**Calculated maximum gap near the Fermi level and change in volume per atom of tellurium-doped crystals**

For 12 tellurium-doped crystals, the maximum gap near the Fermi level and change in volume per atom were calculated in Quantum ESPRESSO 7.5 at the PBEsol level and are listed below.

```
crystal,crystal structure,defect,max. gap near the Fermi level (eV),change in volume (%)
CdSe,zinc blende,"Te-doped, cell of 32 atoms",0.426,1.3
KBr,CsCl type,"Te-doped, cell of 32 atoms",2.994,1.7
Ir2SbAsS2,P2_1,"Te-doped, cell of 24 atoms",0.928,0.3
Cs2IF,P4/mbm,"Te-doped, cell of 32 atoms",2.038,0.3
Al2SbAs,P-4m2,"Te-doped, cell of 32 atoms",0.689,1.4
Cd6SeS5,Cm,"Te-doped, cell of 24 atoms",0.778,2.8
K2PtI6,P4/mnc,"Te-doped, cell of 36 atoms",0.358,0.0
Al3SbAs2,P3m1,"Te-doped, cell of 24 atoms",0.876,0.3
SrBrF,P4/nmm,"Te-doped, cell of 24 atoms",3.607,3.1
Cd2SeS,P3m1,"Te-doped, cell of 36 atoms",0.327,1.2
Al4Sb3As,P-43m,"Te-doped, cell of 32 atoms",0.757,0.3
KI,CsCl type,"Te-doped, cell of 32 atoms",2.757,-0.2
```

Change in volume per atom and maximum gap near the Fermi level do not appear to be related in any clear way here. Of all entries, Te-doped SrBrF has the largest maximum gap near the Fermi level at 3.607 eV, while Te-doped Cd2SeS has the smallest at 0.327 eV.